Calculated lattice parameter a and formation energy of crystals of space group Pm-3m

This table contains 13 crystals of space group Pm-3m. Their lattice parameter a and formation energy were not taken from experiment but calculated with HSE06 in the unnamed code. The mean atomic mass listed in the table follows from the formula of each crystal rather than from the computed results.

```
crystal   a (Å)  formation energy (eV/atom)  mean atomic mass (u)
ZrV3C4     4.28                     −0.4715                  36.5
Ca3GaO     4.80                     −1.3880                  41.2
Ga4PN3     4.49                      0.3729                  44.0
Ga4P3N     4.94                      0.2792                  48.2
TiPd3Si8   5.81                     −0.1446                  49.3
NiPd3Si8   5.67                     −0.2486                  50.2
Sr3PbO4    5.16                     −2.2959                  66.8
GaIn3P4    5.41                      0.0243                  67.3
CaPb3F8    5.84                     −2.8035                  67.8
Sr3GaO     5.14                     −1.2410                  69.7
Y4O        4.97                     −1.0602                  74.3
Ba3GaO     5.44                     −1.1673                  99.5
CdPb3Se4   6.06                     −0.5653                 131.2
```

The lattice parameter a and the mean atomic mass largely increase together: the higher the mean atomic mass, the larger the lattice parameter a in most cases. Against this tendency, the lattice parameter a of Y4O (4.97 Å) is smaller than that of TiPd3Si8 (5.81 Å), even though the mean atomic mass of Y4O (74.3 u) is higher than that of TiPd3Si8 (49.3 u). For the series Ca3GaO 4.80 Å, Sr3GaO 5.14 Å, Ba3GaO 5.44 Å, where only one element changes down its group, the lattice parameter a is found to increase monotonically.